Here we look at 13 crystals of space group P3m1. Their formation energy and effective electron mass were calculated with PBEsol, using Quantum ESPRESSO, and are collected in the table.

```
crystal       formation energy (eV/atom)  electron mass (mₑ)
AlGa5As6                          -0.333               0.042
Zn6Cd2Se3S5                       -0.695               0.120
AlGaInP3                          -0.370               0.125
Mg3Te2S                           -0.967               0.216
Al3Ga5N8                          -0.936               0.227
Mg6SeS5                           -1.383               0.242
Mg3Zn5O8                          -1.921               0.247
Mg7CdTe2S6                        -1.133               0.254
ZnSiCS                            -0.198               0.361
Cs2Rb2CuIrC4                       0.228               0.388
TiGeC2                             0.196               0.656
BaTiS3                            -1.425               0.814
Sr2PH                             -0.804               1.430
```

In this table, the formation energy and the effective electron mass show no clear relation. If we separate the 3 crystals that contain gallium from the rest, the mean effective electron mass is 0.131 mₑ for the first group and 0.473 mₑ for the second.